Below are 9 point defects in crystals that contain antimony with their maximum shift of a host atom and defect formation energy, as calculated in CP2K 2026.2 with LDA.

```
crystal       crystal structure                                               defect  max. shift of a host atom (Å)  defect formation energy (eV)
Al2Ga3BSb5As                 Cm                     H interstitial, cell of 25 atoms                           0.56                           0.1
Ge2SbAsTe5                 P3m1    As-on-Ge antisite (site 2 of 2), cell of 36 atoms                           0.07                           0.6
Ge2Sb2Te5                 P-3m1                    Cu interstitial, cell of 37 atoms                           0.55                           1.0
BiSbSe3                       –                  Bi vacancy, sheet, cell of 34 atoms                           0.13                           2.9
GeBiSb3Te7                 P3m1    Sb-on-Te antisite (site 7 of 7), cell of 36 atoms                           0.11                           0.5
BiSb5Te6Se3                  Cm           Te vacancy (site 5 of 6), cell of 44 atoms                           0.24                           1.6
BiSb3Te5Se                  R3m                    Sb interstitial, cell of 31 atoms                           0.44                           2.3
In2SbP                     P3m1  In vacancy (next to 1 P and 3 Sb), cell of 35 atoms                           0.57                           1.7
BiSbTe2Se                    Cm           Se vacancy (3-fold site), cell of 29 atoms                           0.40                           1.6
```

The maximum shift of a host atom and the defect formation energy show no obvious trend against each other in this set. The largest maximum shift of a host atom in the table belongs to the In vacancy in In2SbP (0.57 Å), the smallest maximum shift of a host atom to the As-on-Ge antisite in Ge2SbAsTe5 (0.07 Å). The defects are neutral, and their energies are for atoms exchanged with the pure elements.